## Calculated distance to the site's neighbours and change in volume per atom for point defects in crystals that contain selenium

Calculated with PBE+D3(BJ) in VASP, the distance to the site's neighbours and change in volume per atom of 10 point defects in crystals that contain selenium are listed here.

```
crystal,crystal structure,defect,mean distance to neighbours (Å),change in volume (%)
Sb2TeSe2,R3m,"25% I, −1% biaxial strain in the (0001) plane",3.1315,1.50
TaSn2Se6,P-3m1,"Bi-doped, cell of 36 atoms",2.8131,0.84
W3MoSe8,P-6m2,"I-doped, cell of 36 atoms",2.7606,0.96
Al4TeSe2S,P3m1,"Cl-doped, cell of 32 atoms",2.6210,-0.24
Ga2In2Se3S,P3m1,"Cd-doped, cell of 32 atoms",2.6061,0.32
MoSe2,P6_3/mmc,"12.5% Nb, +3% biaxial strain in the (0001) plane",2.5745,-0.73
WMoSe3S,P3m1,"Cl-doped, cell of 24 atoms",2.5164,-1.06
Zr2SeS3,P3m1,"P-doped, cell of 24 atoms",2.5003,1.28
Sc2TeSe2,R3m,"7.14% P, −1% biaxial strain in the (0001) plane",2.4764,-0.25
Se,P3_221,11.1% P,2.3002,-4.79
```

Change in volume per atom ranges from -4.79 % for Se with 11.1% P to 1.50 % for Sb2TeSe2 with 25% I. Broadly, distance to the site's neighbours rises with change in volume per atom. P-doped Zr2SeS3 and Cl-doped Al4TeSe2S go against this tendency. The change in volume per atom of P-doped Zr2SeS3 is 1.28 % and that of Cl-doped Al4TeSe2S is -0.24 %, but the distance to the site's neighbours of P-doped Zr2SeS3, 2.5003 Å, is smaller than that of Cl-doped Al4TeSe2S, 2.6210 Å.